**Table of density of states near the Fermi level, net spin moment per atom and work function for films that contain boron**

The table below lists 6 films that contain boron. For each crystal it gives the density of states near the Fermi level, net spin moment per atom and work function. All values were calculated with PBEsol in SIESTA. All structures had been relaxed in advance. That relaxation used PBE, a different method.

```
crystal         crystal structure                    film  DOS within 0.2 eV of the Fermi level (states/eV per atom)  net moment per atom (μB)  work function (eV)
Fe2CoNiB2(110)               Fmm2                   7.2 Å                                                      0.814                      0.94               4.318
CoNi3B2(110)                 Fmm2                   3.6 Å                                                      0.961                      0.26               4.459
FeCoB2(010)                Pmc2_1                  11.8 Å                                                      0.738                      0.43               4.524
FeB(001)                     Pnma                   6.0 Å                                                      0.615                      0.91               4.633
Cr3Fe2B5(001)                   –  7 Å, Fe at the surface                                                      0.689                      0.38               4.721
VCrBC(110)                      –  8 Å, Cr at the surface                                                      0.693                      0.01               4.853
```

A pattern appears when we sort by work function. As the work function becomes larger, the density of states near the Fermi level mostly becomes lower. Some crystals may break the pattern. Be careful with this trend. For VCrBC(110), the work function is 4.853 eV and the density of states near the Fermi level is 0.693 states/eV per atom. For FeB(001), the work function is 4.633 eV and the density of states near the Fermi level is 0.615 states/eV per atom. Here the larger work function comes with a density of states near the Fermi level that is higher. Some crystals contain cobalt. There are 3 of them. On average, their density of states near the Fermi level is 0.838 states/eV per atom. For the others, the average is 0.666 states/eV per atom. Let us start with the density of states near the Fermi level. CoNi3B2(110) has the highest density of states near the Fermi level in the table, at 0.961 states/eV per atom. FeB(001) has the lowest, at 0.615 states/eV per atom.